Computed density of states near the Fermi level and maximum atomic spin moment for a set of point defects in crystals that contain iron

Here we look at 9 point defects in crystals that contain iron. Their density of states near the Fermi level and maximum atomic spin moment, as listed below, are results of calculations with r2SCAN, performed in VASP.

```
crystal	crystal structure	defect	DOS within 0.4 eV of the Fermi level (states/eV per atom)	max. spin moment of an atom (μB)
FeW3	Fm-3m	Ni-doped, cell of 32 atoms	0.6	2.45
Fe11Si5	Pm-3m	20% Sb	0.6	2.83
HfFe2	cubic Laves	25% Ta	0.6	2.37
Fe5SiB2	I4/mcm	Al-doped, cell of 32 atoms	0.5	2.58
Fe9CoPt2	P2/m	Pt vacancy, cell of 23 atoms	0.5	3.08
FeCo	CsCl type	Co vacancy, cell of 31 atoms	0.4	3.07
FeCo2Si	Heusler	Ge-doped, cell of 32 atoms	0.3	3.09
Sr2Fe2Se2OF2	I4/mmm	Fe interstitial, cell of 37 atoms	0.2	3.49
Sr2FeClO3	P4/nmm	8.33% N	0.1	3.98
```

There is a general tendency for the density of states near the Fermi level to be lower where the maximum atomic spin moment is larger. The trend does not hold for Fe11Si5 with 20% Sb and Al-doped Fe5SiB2. Although the maximum atomic spin moment of Fe11Si5 with 20% Sb is larger (2.83 μB compared with 2.58 μB), its density of states near the Fermi level of 0.6 states/eV per atom is higher than the 0.5 states/eV per atom of Al-doped Fe5SiB2. Of the crystals in the table, Sr2FeClO3 with 8.33% N has the largest maximum atomic spin moment, 3.98 μB, and HfFe2 with 25% Ta has the smallest, 2.37 μB.